Listed are 12 crystals that contain aluminium with their c-axis Drude plasma energy, density of states near the Fermi level and basal-plane product of resistivity and mean free path, all calculated with r2SCAN as implemented in the unnamed code. Before these calculations, all structures had been relaxed with PBEsol.

```
crystal           c-axis Drude plasma energy (eV)  DOS within 0.2 eV of the Fermi level (states/eV per atom)  basal-plane product of resistivity and mean free path (×10⁻¹⁶ Ω m²)
Ti2AlCu (I4/mmm)                              4.4                                                       1.09                                                                6.419
AlCuRu (I4mm)                                 4.3                                                       0.94                                                                6.389
VAl2 (P6/mmm)                                 3.7                                                       0.91                                                               12.177
TiAlCoPt (P4mm)                               2.5                                                       0.76                                                                7.524
TiAlNiRh (P4mm)                               5.5                                                       0.74                                                               13.022
TiAlRhIr (P4mm)                               2.1                                                       0.72                                                                7.792
TiAlCuRh (P4mm)                               4.4                                                       0.66                                                               10.365
NbAl (I4_1/amd)                               5.7                                                       0.50                                                               17.916
Al4CuRu (I422)                                4.4                                                       0.46                                                                7.986
Al2CuIr (P4/mmm)                              5.1                                                       0.34                                                                8.612
Al2CuRh (P4/mmm)                              7.1                                                       0.28                                                               15.580
NbAlRu2 (P4/mmm)                              2.8                                                       0.27                                                               16.665
```

Among these crystals, the highest density of states near the Fermi level belongs to Ti2AlCu and the lowest density of states near the Fermi level to NbAlRu2. As a rule, though not strictly, the density of states near the Fermi level falls as the basal-plane product of resistivity and mean free path rises in this table. Compare TiAlNiRh with Al4CuRu: the basal-plane product of resistivity and mean free path is 13.022 ×10⁻¹⁶ Ω m² against 7.986 ×10⁻¹⁶ Ω m², while the density of states near the Fermi level is 0.74 states/eV per atom against 0.46 states/eV per atom, so the density of states near the Fermi level of TiAlNiRh is higher despite its larger basal-plane product of resistivity and mean free path. Another counterexample comes from VAl2, whose basal-plane product of resistivity and mean free path (12.177 ×10⁻¹⁶ Ω m²) is larger than that of TiAlRhIr (7.792 ×10⁻¹⁶ Ω m²). Its density of states near the Fermi level, however, is higher, at 0.91 states/eV per atom versus 0.72 states/eV per atom for TiAlRhIr. For the 5 crystals that contain titanium, the mean density of states near the Fermi level comes to 0.79 states/eV per atom, while the other crystals give 0.53 states/eV per atom.